Using UPET, PET-OMat-S calculations were carried out for 9 chromium-doped crystals that contain oxygen. The table holds their calculated distance to the site's neighbours and change in volume per atom.

| crystal | crystal structure | defect | mean distance to neighbours (Å) | change in volume (%) |
|---|---|---|---|---|
| MnSnO3 | R-3 | Cr-doped, cell of 40 atoms | 2.052 | -1.522 |
| LiNbO3 | R3c | Cr-doped, cell of 40 atoms | 1.944 | -1.506 |
| ZnCdSn2O6 | R3 | Cr-doped, cell of 40 atoms | 2.040 | -1.083 |
| Pt2Bi2O7 | Fd-3m | Cr-doped, cell of 44 atoms | 2.049 | -0.800 |
| MgCu2O3 | Pmmn | Cr-doped, cell of 48 atoms | 2.012 | -0.403 |
| Sr2MnFeO6 | Fm-3m | Cr-doped, cell of 40 atoms | 1.877 | -0.162 |
| CaV2O5 | Pmmn | Cr-doped, cell of 32 atoms | 1.734 | -0.092 |
| RuO2 | Pa-3 | Cr-doped, cell of 24 atoms | 2.030 | 0.021 |
| Al2SiO5 | Pnma | Cr-doped, cell of 32 atoms | 1.782 | 1.843 |

Where the change in volume per atom was larger, the distance to the site's neighbours was usually smaller. Against this, Cr-doped Pt2Bi2O7 had a larger change in volume per atom than Cr-doped LiNbO3 (-0.800 % and -1.506 %), while its distance to the site's neighbours was larger (2.049 Å and 1.944 Å). Across the table, the change in volume per atom ranged from -1.522 % for Cr-doped MnSnO3 to 1.843 % for Cr-doped Al2SiO5.